Computed values of volume per atom and density for crystals that contain iron

The following values of volume per atom and density were obtained from SevenNet-l3i5 calculations in SevenNet for 11 crystals that contain iron. Unlike the other columns, the mean atomic mass is not calculated but taken from the formula.

<table>
<tr><th>crystal</th><th>structure</th><th>volume per atom (Å³)</th><th>density (g/cm³)</th><th>mean atomic mass (u)</th></tr>
<tr><td>MnFe3N</td><td>P4/mmm</td><td>10.45</td><td>7.52</td><td>47.30</td></tr>
<tr><td>LaFeSi</td><td>P4/nmm</td><td>19.98</td><td>6.17</td><td>74.28</td></tr>
<tr><td>AlInFe2Co4</td><td>R-3m</td><td>12.52</td><td>8.11</td><td>61.15</td></tr>
<tr><td>Fe7Co</td><td>Im-3m</td><td>11.70</td><td>7.98</td><td>56.23</td></tr>
<tr><td>Ca2ZrFeO6</td><td>Fm-3m</td><td>12.73</td><td>4.22</td><td>32.32</td></tr>
<tr><td>AlFe3</td><td>Cu3Au type</td><td>12.13</td><td>6.66</td><td>48.63</td></tr>
<tr><td>FeSe2</td><td>Pnnm</td><td>16.72</td><td>7.08</td><td>71.26</td></tr>
<tr><td>ZrFeCo</td><td>Imma</td><td>14.23</td><td>8.01</td><td>68.67</td></tr>
<tr><td>TaFePb4O8</td><td>Cmmm</td><td>14.95</td><td>9.47</td><td>85.26</td></tr>
<tr><td>Sc2TaNbFe2Ru2</td><td>Pma2</td><td>15.52</td><td>9.06</td><td>84.70</td></tr>
<tr><td>ZrFePb2O6</td><td>Fm-3m</td><td>13.35</td><td>8.18</td><td>65.75</td></tr>
</table>

Of all crystals listed, LaFeSi has the largest volume per atom (19.98 Å³), while MnFe3N has the smallest (10.45 Å³). On the whole, a larger volume per atom goes together with a higher mean atomic mass in this table. An exception is found in Ca2ZrFeO6 and Fe7Co: although the volume per atom of Ca2ZrFeO6 is larger (12.73 Å³ against 11.70 Å³), its mean atomic mass is lower than that of Fe7Co (32.32 u against 56.23 u). Similarly, LaFeSi and TaFePb4O8 do not conform. The volume per atom of LaFeSi, 19.98 Å³, is larger than the 14.95 Å³ of TaFePb4O8. Even so, the mean atomic mass of LaFeSi (74.28 u) is lower than that of TaFePb4O8 (85.26 u). Although the volume per atom of AlInFe2Co4 (12.52 Å³) is close to that of Ca2ZrFeO6 (12.73 Å³), their mean atomic mass differs clearly: 61.15 u against 32.32 u.